Tabulated are calculated Fermi velocity and density of states near the Fermi level (rSCAN, VASP) for 14 crystals of three elements. Before these calculations, each structure was relaxed with PBE. Mean atomic masses derive from the chemical formulas, not from the calculations.

```
crystal              mean Fermi velocity (×10⁵ m/s)  DOS within 0.2 eV of the Fermi level (states/eV per atom)  mean atomic mass (u)
NiCuRh (I4mm)                                  3.58                                                        0.9                  75.0
VNiPt (Imm2)                                   3.63                                                        0.8                 101.6
ScZr2Al (Heusler)                              2.74                                                        0.8                  63.6
VWN2 (P4/mmm)                                  3.90                                                        0.6                  65.7
ScHF (half-Heusler)                            3.00                                                        0.6                  21.7
TaMoN2 (P-6m2)                                 3.34                                                        0.6                  76.2
HfWN2 (P4/mmm)                                 6.17                                                        0.5                  97.6
Ta2SiGe (Pmmm)                                 8.13                                                        0.4                 115.7
YHF (half-Heusler)                             4.50                                                        0.4                  36.3
ZnSnSe2 (P4/mmm)                               5.95                                                        0.4                  85.5
ScAgSe2 (P4/mmm)                               4.91                                                        0.3                  77.7
GePb2C (R3m)                                   5.67                                                        0.3                 124.8
BSbN2 (R3m)                                    5.02                                                        0.2                  40.1
Si2GeC (R3m)                                   6.31                                                        0.2                  35.2
```

Ta2SiGe has the highest Fermi velocity (8.13 ×10⁵ m/s), ScZr2Al the lowest (2.74 ×10⁵ m/s). Density of states near the Fermi level and Fermi velocity tend to move in opposite directions across the table. Counter to this, the Fermi velocity of Ta2SiGe (8.13 ×10⁵ m/s) is higher than that of BSbN2 (5.02 ×10⁵ m/s), although Ta2SiGe has the higher density of states near the Fermi level (0.4 states/eV per atom against 0.2 states/eV per atom). Averaged over the 3 crystals that contain germanium, the Fermi velocity is 6.70 ×10⁵ m/s. The remaining crystals average 4.25 ×10⁵ m/s.